## Maximum gap near the Fermi level, distance to the site's neighbours and change in volume per atom in a set of point defects in crystals that contain nitrogen

Here I have collected maximum gap near the Fermi level, distance to the site's neighbours and change in volume per atom for 14 point defects in crystals that contain nitrogen. All values were calculated with PBE, using VASP 6.6.1.

```
crystal      crystal structure                                                                defect  max. gap near the Fermi level (eV)  mean distance to neighbours (Å)  change in volume (%)
TiSi2GeN4O2                 P1                                                              16.7% Cl                               2.913                           2.2962                   4.3
Si3Ge3N8                  P31c                                            Sn-doped, cell of 28 atoms                               2.807                           2.0038                   4.4
YScAl4N6                    Cm                                             S-doped, cell of 36 atoms                               2.522                           2.3338                   3.2
Si5GeN8                   R-3m                                            Sb-doped, cell of 28 atoms                               1.867                           2.0764                   5.4
GaAlN2                    C222   Hg-doped, −0.5% biaxial strain in the (110) plane, cell of 32 atoms                               1.666                           2.2256                   2.4
Ti3N2O3                     Cm                                                              8.33% Nb                               1.638                           2.0424                   1.0
Al3GaIn2N6                P31m                                            Zn-doped, cell of 36 atoms                               1.500                           2.0449                  -1.6
Ge3N4                    I-43d                                            Hf-doped, cell of 28 atoms                               1.341                           2.0338                   2.5
MgGeN2                    R-3m                                            Ag-doped, cell of 28 atoms                               1.300                           2.3059                   2.7
Al2GaInN4                  R3m                                            Zn-doped, cell of 32 atoms                               1.188                           2.0195                  -2.1
Y2Sc3In2N7                Imm2                                            Zr-doped, cell of 28 atoms                               0.759                           2.2770                  -0.6
Hf2SN2                   P-3m1                                                               16.7% C                               0.666                           2.1750                   1.2
GaN                   wurtzite  Mn-doped, +4.5% biaxial strain in the (0001) plane, cell of 36 atoms                               0.540                           2.0300                  -0.6
Y2Sc2Al3N7                R-3m                                                               14.3% O                               0.427                           2.2840                   2.3
```

Of all entries, Sb-doped Si5GeN8 shows the largest change in volume per atom (5.4 %) and Zn-doped Al2GaInN4 the smallest (-2.1 %). Crystals with a larger change in volume per atom tend to have a larger maximum gap near the Fermi level as well, though not in every case. The tendency does not hold for Y2Sc2Al3N7 with 14.3% O and Zn-doped Al3GaIn2N6. Although Y2Sc2Al3N7 with 14.3% O has the larger change in volume per atom, 2.3 % compared with -1.6 %, its maximum gap near the Fermi level of 0.427 eV is smaller than the 1.500 eV of Zn-doped Al3GaIn2N6. Among the 3 crystals that contain indium, the mean change in volume per atom is -1.4 %, compared with 2.6 % for the remaining ones.